Films that contain aluminium and their electron affinity and minimum direct gap

The table lists the electron affinity and minimum direct gap of 8 films that contain aluminium, calculated with RPBE in VASP 6.6.1. All structures were first relaxed with PBEsol, a method other than the one used here.

| crystal | crystal structure | film | electron affinity (eV) | minimum direct gap (eV) |
|---|---|---|---|---|
| AlGaBi2(11-20) | P3m1 | 6.7 Å | 4.207 | 0.61 |
| InAlN2(010) | Pmc2_1 | 17.3 Å | 3.907 | 1.24 |
| Al5As2P3(100) | Imm2 | 7.9 Å | 4.195 | 1.39 |
| Al2AsP(11-20) | R3m | 11.8 Å | 4.311 | 1.53 |
| Al2InAsP2(11-20) | P3m1 | 8.0 Å | 4.032 | 1.57 |
| AlCuO2(11-20) | P6_3/mmc | 7.1 Å | 2.833 | 1.58 |
| AlN(10-10) | wurtzite | 8.1 Å | 2.893 | 2.68 |
| Al4SiO8(001) | C2/m | 14.8 Å | 3.685 | 2.71 |

The electron affinity mostly decreases as the minimum direct gap increases, so a larger minimum direct gap usually means a smaller electron affinity. A departure from this pattern appears for Al2AsP(11-20) and InAlN2(010). The minimum direct gap is larger for Al2AsP(11-20) (1.53 eV) than for InAlN2(010) (1.24 eV), yet the electron affinity is larger for Al2AsP(11-20) (4.311 eV) than for InAlN2(010) (3.907 eV). Across the table, the minimum direct gap spans from 0.61 eV for AlGaBi2(11-20) up to 2.71 eV for Al4SiO8(001).